# Computed surface energy and density of states near the Fermi level of selected films that contain antimony

The following table gives calculated surface energy and density of states near the Fermi level for 20 films that contain antimony. The calculations used PBEsol and were carried out with GPAW.

```
crystal         crystal structure    film  surface energy (J/m²)  DOS within 0.2 eV of the Fermi level (states/eV per atom)
AlInSbN(11-20)               P3m1   9.7 Å                   0.21                                                       0.12
RbMnSb(100)                P4/nmm   4.6 Å                   0.36                                                       0.58
LiMgSb(110)          half-Heusler  20.1 Å                   0.39                                                       0.15
SnSb(001)               rock salt   9.1 Å                   0.40                                                       0.60
In2SbN(11-20)                 R3m   5.8 Å                   0.40                                                       0.22
MgIn2Sb(010)                   Cm   8.2 Å                   0.41                                                       0.39
BeAuSb(100)                P6_3mc   6.5 Å                   0.53                                                       0.26
NiSbS(001)                  P2_13   8.8 Å                   0.62                                                       0.44
Ni2PdSb4(001)                C2/m  15.9 Å                   0.62                                                       0.52
CaSb2(010)                   Cmcm  10.7 Å                   0.70                                                       0.54
TaGe2Sb(11-20)                R3m   7.3 Å                   0.79                                                       0.45
InCo2Sb(100)                 P2_1   4.9 Å                   0.85                                                       1.15
Ni3Sn2Sb2(001)               C2/m  15.4 Å                   0.87                                                       0.51
GaPd2Sb(100)               Pmn2_1   3.7 Å                   1.07                                                       0.49
TiSb2(101)                 I4/mcm   4.3 Å                   1.09                                                       0.94
V2SbTeS(010)               P2_1/m  11.6 Å                   1.11                                                       0.75
TaMo2SbN2(110)               P4mm   6.5 Å                   1.19                                                       0.50
FeSb2(010)                   Pnnm   6.4 Å                   1.24                                                       0.67
Mn2Sb(100)                 P4/nmm   9.7 Å                   1.55                                                       1.23
Co2Sb(100)                 P4/nmm   9.3 Å                   1.56                                                       1.32
```

Crystals with a higher surface energy tend to have a higher density of states near the Fermi level as well, although the relation is not strict. One case that departs from this is NiSbS(001), whose surface energy of 0.62 J/m² exceeds the 0.36 J/m² of RbMnSb(100), while its density of states near the Fermi level of 0.44 states/eV per atom is lower than the 0.58 states/eV per atom of RbMnSb(100). TaGe2Sb(11-20) and SnSb(001) also do not follow the tendency. The surface energy of TaGe2Sb(11-20) is 0.79 J/m² and that of SnSb(001) is 0.40 J/m², so TaGe2Sb(11-20) has the higher surface energy. Its density of states near the Fermi level, however, is 0.45 states/eV per atom, which is lower than the 0.60 states/eV per atom of SnSb(001). Within the table, the surface energy is highest for Co2Sb(100), at 1.56 J/m², and lowest for AlInSbN(11-20), at 0.21 J/m².